# Calculated band gaps for crystals that contain oxygen

This table covers 13 crystals that contain oxygen. Their band gaps come from PBE calculations run in CP2K 2026.2. The crystal structures were relaxed beforehand with LDA. Unlike the other columns, the mean atomic mass follows directly from the formula.

| crystal | band gap (eV) | mean atomic mass (u) |
|---|---|---|
| CsZnBP2O8 (P-1) | 5.36 | 31 |
| ZrHfO4 (Pmmn) | 4.31 | 56 |
| ZrO2 (P4_2/nmc) | 4.12 | 41 |
| Al2GaInO6 (P-3m1) | 2.89 | 33 |
| SiGe2SnO8 (Cmm2) | 2.10 | 35 |
| GaInO3 (P6_3/mmc) | 1.74 | 47 |
| NbInPb2O6 (P4/mmm) | 0.85 | 72 |
| LuNbSe2O2 (P-4m2) | 0.00 | 76 |
| Hf2TiNbO8 (Pmmm) | 0.00 | 52 |
| WTeSe3O3 (Cmm2) | 0.00 | 75 |
| Sr2TiMoO6 (P4/mmm) | 0.00 | 42 |
| TiMnPb2O6 (P4/mmm) | 0.00 | 61 |
| Ta2NbRuO8 (Cmm2) | 0.00 | 57 |

In most pairs, the crystal with the higher mean atomic mass has the smaller band gap. The tendency fails for NbInPb2O6 and Hf2TiNbO8. Although NbInPb2O6 has the higher mean atomic mass, 72 u against 52 u, its band gap of 0.85 eV is larger than the 0.00 eV of Hf2TiNbO8. ZrHfO4 and Ta2NbRuO8 have nearly the same mean atomic mass, 56 u and 57 u, but clearly different band gaps: 4.31 eV and 0.00 eV. Calculations with PBE usually underestimate band gaps relative to measurement.